Values of density, mean nearest-neighbour distance and formation energy for crystals that contain tantalum

Below are 6 crystals that contain tantalum with their density, mean nearest-neighbour distance and formation energy. The values come from calculations with SevenNet-l3i5, run in SevenNet.

| crystal | structure | density (g/cm³) | mean nearest-neighbour distance (Å) | formation energy (eV/atom) |
|---|---|---|---|---|
| Li4Ta3NbGe4O20 | Pm | 5.22 | 1.82 | -2.29 |
| K2TaNbO6 | Fm-3m | 5.63 | 2.18 | -2.55 |
| RbKTa2O6 | C2/m | 5.77 | 2.09 | -2.64 |
| TaNbO5 | C2/m | 5.87 | 1.95 | -2.68 |
| TaNi3 | Pmmn | 12.04 | 2.53 | -0.38 |
| Ta3NbC4 | P2/c | 12.56 | 2.23 | -0.61 |

Most pairs of crystals follow one pattern. The one with the larger mean nearest-neighbour distance also has the higher density. One exception is K2TaNbO6 against TaNbO5. K2TaNbO6 has the larger mean nearest-neighbour distance (2.18 Å against 1.95 Å), but its density is lower: 5.63 g/cm³ against 5.87 g/cm³. Of these crystals, Ta3NbC4 has the highest density, at 12.56 g/cm³. Li4Ta3NbGe4O20 has the lowest density, at 5.22 g/cm³.